# Net spin moments per atom of crystals of space group P-6m2

For 8 crystals of space group P-6m2, the table reports the net spin moments per atom. These are calculated values: GPAW 26.7.0 was used with SCAN throughout. Structural relaxation was done beforehand with rev-vdW-DF2, and the values here were calculated on those structures. The column with the mean atomic mass is derived from the formula of each crystal rather than calculated.

| crystal | mean atomic mass (u) | net moment per atom (μB) |
|---|---|---|
| FeBPN | 27.91 | 0.929 |
| NbFeTe2S2 | 78.01 | 0.470 |
| TaFeTe2S2 | 92.69 | 0.448 |
| TaFeS4 | 60.84 | 0.397 |
| FeSbTe2S2 | 82.82 | 0.328 |
| ReWSe4 | 114.32 | 0.156 |
| ReMoTe4 | 132.09 | 0.144 |
| ReWS4 | 83.05 | 0.138 |

The net spin moment per atom ranges from 0.138 μB for ReWS4 to 0.929 μB for FeBPN. As a general tendency, the net spin moment per atom is smaller where the mean atomic mass is higher. TaFeTe2S2 and FeSbTe2S2 go against this tendency. The mean atomic mass of TaFeTe2S2 (92.69 u) is higher than that of FeSbTe2S2 (82.82 u), yet its net spin moment per atom (0.448 μB) is larger than the net spin moment per atom of FeSbTe2S2 (0.328 μB). ReWSe4 and ReWS4 also go against the tendency. Of the two, ReWSe4 has the higher mean atomic mass (114.32 u versus 83.05 u), and still its net spin moment per atom is larger, with 0.156 μB for ReWSe4 against 0.138 μB for ReWS4. Averaged over the 3 crystals that contain rhenium, the net spin moment per atom is 0.146 μB. For the remaining crystals the mean is 0.514 μB.